The effective hole mass and effective electron mass of 6 crystals of space group P1 that contain sulfur were calculated with PBE, using SIESTA 5.4.2, and are given in the table. Structures were relaxed beforehand with PBEsol. Mean atomic mass is not a calculated result. It follows from the formula.

| crystal | hole mass (mₑ) | electron mass (mₑ) | mean atomic mass (u) |
|---|---|---|---|
| Zn4Cd6TeSe3S6 | 0.274 | 0.12 | 74.64 |
| ZrHf3S8 | 0.365 | 0.63 | 73.60 |
| PdPtTeSeS2 | 1.182 | 0.63 | 95.37 |
| Zr3HfS8 | 0.376 | 0.73 | 59.05 |
| Zn2Cd3TeSeS3 | 0.291 | 0.12 | 77.07 |
| Zn4Cd6Te3SeS6 | 0.257 | 0.11 | 79.51 |

The largest effective hole mass belongs to PdPtTeSeS2 (1.182 mₑ), the smallest effective hole mass to Zn4Cd6Te3SeS6 (0.257 mₑ). Crystals with a larger effective electron mass mostly have a larger effective hole mass, with some exceptions.

Compare Zr3HfS8 and PdPtTeSeS2. Zr3HfS8 has a larger effective electron mass (0.73 mₑ vs 0.63 mₑ), but its effective hole mass is smaller: 0.376 mₑ vs 1.182 mₑ. The 3 crystals that contain cadmium have a mean effective hole mass of 0.274 mₑ, the rest 0.641 mₑ.